Computed density, band gap, mean nearest-neighbour distance and formation energy for crystals that contain hydrogen

For 9 crystals that contain hydrogen, the density, band gap, mean nearest-neighbour distance and formation energy were calculated with r2SCAN+D3(BJ) using GPAW 26.7.0, and the results are collected in the table below.

| crystal | structure | density (g/cm³) | band gap (eV) | mean nearest-neighbour distance (Å) | formation energy (eV/atom) |
|---|---|---|---|---|---|
| K2CaH2Br2 | P4/mmm | 2.348 | 4.0 | 2.69 | −1.3951 |
| Rb2CaH2Cl2 | P4/mmm | 2.415 | 4.2 | 2.67 | −1.4974 |
| MgH2O2 | P-3m1 | 2.475 | 5.4 | 1.19 | −1.8947 |
| SnH9C3I | P2_1/m | 2.636 | 4.3 | 1.29 | −0.2124 |
| ScHO2 | Cmc2_1 | 3.096 | 5.0 | 1.53 | −2.8420 |
| KMgBiH6 | P3m1 | 3.365 | 2.7 | 1.91 | 0.0777 |
| PbH9C3I | P2_1/m | 3.496 | 3.6 | 1.31 | −0.1395 |
| CaAg2H2Cl2 | P4/mmm | 3.824 | 0.0 | 2.32 | −0.4623 |
| Zn2PH | P-6m2 | 4.301 | 0.0 | 2.29 | 0.0868 |

On the whole, the formation energy is lower where the band gap is larger. Compared with K2CaH2Br2, SnH9C3I has the larger band gap (4.3 eV against 4.0 eV) and nevertheless the higher formation energy (−0.2124 eV/atom against −1.3951 eV/atom), contrary to the tendency. The same irregularity appears for PbH9C3I relative to CaAg2H2Cl2. Here PbH9C3I has the larger band gap of the two, with 3.6 eV against 0.0 eV, and yet its formation energy is higher, amounting to −0.1395 eV/atom as against −0.4623 eV/atom for CaAg2H2Cl2.

These results do not indicate whether all of the crystals can be made. Some of them remain purely theoretical.